The bulk modulus, minimum optical phonon frequency and elastic constant C11 given here for 13 crystals that contain indium are results of PET-OMAD-S+D3(BJ) calculations carried out with UPET.

```
crystal,structure,bulk modulus (GPa),min. optical phonon at Γ (cm⁻¹),C11 (GPa)
InSb,wurtzite,42.1,26.74,67
InAs,wurtzite,58.5,36.35,92
Al2InSb2As,I-4m2,56.9,39.86,94
Ga3In2P5,R3m,76.8,40.03,131
LiInCd2Se4,I-42m,44.6,45.74,54
AlGaIn4N6,P3m1,152.1,48.07,231
InP,wurtzite,69.7,50.31,111
Ga4InP5,I-4m2,81.2,56.82,145
Al2InSbAs2,I-4m2,61.5,56.87,107
InPS4,I-4,31.6,85.28,55
Ga4InN5,I-4m2,176.0,90.62,317
ScInN2,P3m1,143.8,114.97,225
YInN2,I4_1/amd,169.7,126.92,292
```

A tendency is seen for the elastic constant C11 to be higher in crystals whose bulk modulus is higher. An exception is InAs: its bulk modulus is higher than that of Al2InSb2As (58.5 GPa against 56.9 GPa), yet its elastic constant C11 is lower (92 GPa against 94 GPa). The elastic constant C11 ranges from 54 GPa for LiInCd2Se4 to 317 GPa for Ga4InN5.